### Computed density, volume per atom, minimum direct gap and lattice parameter b of crystals of space group Cmcm that contain sulfur

The following table gives the density, volume per atom, minimum direct gap and lattice parameter b for 9 crystals of space group Cmcm that contain sulfur. These values come from rev-vdW-DF2 calculations carried out in VASP 6.6.1.

```
crystal    density (g/cm³)  volume per atom (Å³)  minimum direct gap (eV)   b (Å)
Sn3SO6                 4.7                17.015                     2.56  11.803
PbS                    7.6                26.003                     1.06  11.722
Ge2SbS2I3              5.3                27.992                     0.73  13.747
AgBiSCl2               5.8                23.929                     1.05  13.691
Ge3SO6                 3.9                14.845                     2.77  11.060
CuBiSCl2               5.8                21.665                     0.65  12.658
GeS                    4.3                20.181                     0.93  10.802
Pb3SO6                 6.9                18.105                     2.67  11.800
Sn2SbS2I3              5.5                30.085                     0.67  14.059
```

The lattice parameter b is largest for Sn2SbS2I3 (14.059 Å) and smallest for GeS (10.802 Å). Crystals with a larger lattice parameter b tend to have a larger volume per atom as well. The trend does not hold for Sn3SO6 and PbS. Although the lattice parameter b of Sn3SO6 is larger (11.803 Å compared with 11.722 Å), its volume per atom is smaller, at 17.015 Å³ against 26.003 Å³. In the series Ge3SO6 11.060 Å, Sn3SO6 11.803 Å, Pb3SO6 11.800 Å, the lattice parameter b does not change in one direction down the group. The lattice parameter b of PbS (11.722 Å) is close to that of Pb3SO6 (11.800 Å), whereas their volume per atom differs clearly, 26.003 Å³ compared with 18.105 Å³. The 3 crystals that contain oxygen have a mean lattice parameter b of 11.554 Å, compared with 12.780 Å for the others.